**Table of computed minimum direct gaps for crystals that contain mercury**

Calculations with WC in Quantum ESPRESSO 7.5 provided the minimum direct gaps of the 10 crystals that contain mercury collected in the following table. The atomic positions and cell shapes were taken from earlier relaxations carried out with PBEsol. The mean atomic mass follows from the formula of each compound and is included for reference, not as a calculated result.

| crystal | structure | minimum direct gap (eV) | mean atomic mass (u) |
|---|---|---|---|
| LiHgPO4 | Pnma | 1.501 | 43.2 |
| HgAs2O6 | P-31m | 1.374 | 49.6 |
| K4HgCS | R3m | 0.427 | 57.3 |
| Mg3Hg2SeS4 | R3m | 0.156 | 68.1 |
| CaHgO2 | R-3m | 2.852 | 68.2 |
| HgAl2Se4 | I-4 | 1.407 | 81.5 |
| In2HgSe4 | I-4 | 0.462 | 106.6 |
| HgPtS2 | P3m1 | 1.039 | 114.9 |
| Hg3Pb3TeSe2S3 | P31m | 0.546 | 133.8 |
| In2HgTe4 | I-4 | 0.461 | 134.4 |

In the present set, the minimum direct gap offers no clear indication of the mean atomic mass. The 3 crystals that contain oxygen have a mean minimum direct gap of 1.909 eV, while the remaining crystals have a mean of 0.643 eV. Of all the entries, CaHgO2 shows the largest minimum direct gap (2.852 eV), while Mg3Hg2SeS4 shows the smallest minimum direct gap (0.156 eV).

These calculations make no statement about whether the crystals can all be obtained, and certain of them are known only as computed structures.